Elastic constant C33, elastic constant C13 and elastic constant C12 of crystals of three elements

The table lists the elastic constant C33, elastic constant C13 and elastic constant C12 of 9 crystals of three elements, calculated with PBE in VASP.

```
crystal,structure,C33 (GPa),C13 (GPa),C12 (GPa)
CsRbF2,R-3m,35,16.7,14.5
Cs2CdF4,I4/mmm,52,20.0,17.3
SrMg2Sb2,P-3m1,65,20.2,23.6
AlInP2,P-4m2,103,53.4,29.7
LaOF,R-3m,156,74.3,77.5
Mg5Zn2O7,I4/mmm,259,106.5,56.8
HfGeN2,P4/mmm,356,106.9,138.5
Nb2CO,P3m1,408,149.2,166.0
HfTi2N3,I4/mmm,513,112.8,196.2
```

The highest elastic constant C12 in the table belongs to HfTi2N3, 196.2 GPa, the lowest to CsRbF2, 14.5 GPa. Elastic constant C33 and elastic constant C12 tend to rise together, with a higher elastic constant C33 mostly paired with a higher elastic constant C12. Mg5Zn2O7 and LaOF run against this: Mg5Zn2O7 has the higher elastic constant C33 (259 GPa against 156 GPa), yet its elastic constant C12 is lower (56.8 GPa against 77.5 GPa). The 3 crystals that contain fluorine have a mean elastic constant C12 of 36.4 GPa, the others one of 101.8 GPa.